**Results for crystals that contain niobium: shear modulus, Poisson's ratio, longitudinal speed of sound and formation energy**

The table below lists the shear modulus, Poisson's ratio, longitudinal speed of sound and formation energy of 17 crystals that contain niobium. I calculated all values with SevenNet-0 in SevenNet.

| crystal | shear modulus (GPa) | Poisson's ratio | longitudinal speed of sound (km/s) | formation energy (eV/atom) |
|---|---|---|---|---|
| Nb6CN2 (P-31m) | 66.76 | 0.380 | 6.621 | −0.71 |
| LiNbS2 (P-6m2) | 18.56 | 0.365 | 4.535 | −1.03 |
| TaNb4Ru5 (C2/m) | 12.75 | 0.470 | 4.550 | −0.24 |
| YScTaNbO8 (C2) | 56.17 | 0.330 | 5.989 | −3.14 |
| Zr2NbMn8Al (P3m1) | 29.03 | 0.419 | 5.257 | −0.20 |
| Ta3NbCr2C6 (P3) | 52.22 | 0.390 | 5.402 | 0.03 |
| Li2TaNbO6 (R-3) | 81.18 | 0.235 | 6.361 | −2.61 |
| Nb5VPt2 (P-4m2) | 39.11 | 0.407 | 4.778 | −0.35 |
| ZrNbCrN3 (I4mm) | 96.04 | 0.341 | 7.456 | −0.99 |
| NbAlO4 (Pbcn) | 96.24 | 0.312 | 8.481 | −2.77 |
| TaNbW2 (Heusler) | 29.72 | 0.444 | 4.333 | −0.17 |
| Sr2HfNbO6 (P2_1/c) | 57.32 | 0.332 | 5.890 | −3.07 |
| Ti4NbN5 (Immm) | 121.40 | 0.316 | 8.727 | −1.62 |
| Nb2Mo3 (I4/mmm) | 36.19 | 0.424 | 5.425 | −0.18 |
| Sc2TaNbO8 (C2) | 52.18 | 0.327 | 5.835 | −3.09 |
| TiNb2CN2 (P-6m2) | 127.52 | 0.309 | 8.174 | −0.87 |
| Ta3NbN4 (C2) | 147.49 | 0.306 | 6.357 | −0.99 |

Among these crystals, the formation energy of Ta3NbCr2C6 is highest, at 0.03 eV/atom, while that of YScTaNbO8 is lowest, at −3.14 eV/atom. Crystals with a higher Poisson's ratio mostly have a higher formation energy as well. I note an exception in Sr2HfNbO6 and Ta3NbN4: Sr2HfNbO6 has the higher Poisson's ratio (0.332, against 0.306 for Ta3NbN4), while its formation energy of −3.07 eV/atom is lower than the −0.99 eV/atom of Ta3NbN4. Averaged over the 5 crystals that contain oxygen, the formation energy is −2.94 eV/atom. The remaining crystals average −0.61 eV/atom.